# Summary of entropy at 298 K, density and elastic constant C11 for crystals of space group P-6m2

Calculated values of entropy at 298 K, density and elastic constant C11 are given below for 10 crystals of space group P-6m2. All were obtained with PET-OMAD-S in UPET 0.3.1.

\begin{tabular}{lrrr}
\hline
crystal & entropy at 298 K (J/(K·mol of atoms)) & density (g/cm³) & C11 (GPa) \\
\hline
NbVN2 & 14 & 7.449 & 554.05 \\
VWN2 & 16 & 11.755 & 573.00 \\
ZrTiN2 & 16 & 6.595 & 437.14 \\
Al3Ni & 26 & 4.086 & 151.25 \\
NiCu3 & 30 & 9.387 & 261.88 \\
SiSn & 33 & 4.533 & 97.81 \\
Al2CuPt & 33 & 9.165 & 159.21 \\
Al2CuAg & 35 & 6.344 & 144.72 \\
BaPdAs & 45 & 6.932 & 101.00 \\
BaAgAs & 45 & 6.543 & 105.96 \\
\hline
\end{tabular}

Of the crystals listed, VWN2 has the highest elastic constant C11, at 573.00 GPa, and SiSn the lowest, at 97.81 GPa. On the whole, the elastic constant C11 is lower where the entropy at 298 K is higher, although the tendency is not strict. An exception is seen for BaAgAs and SiSn: BaAgAs has the higher entropy at 298 K of the two (45 J/(K·mol of atoms) against 33 J/(K·mol of atoms)), yet its elastic constant C11 is higher (105.96 GPa against 97.81 GPa).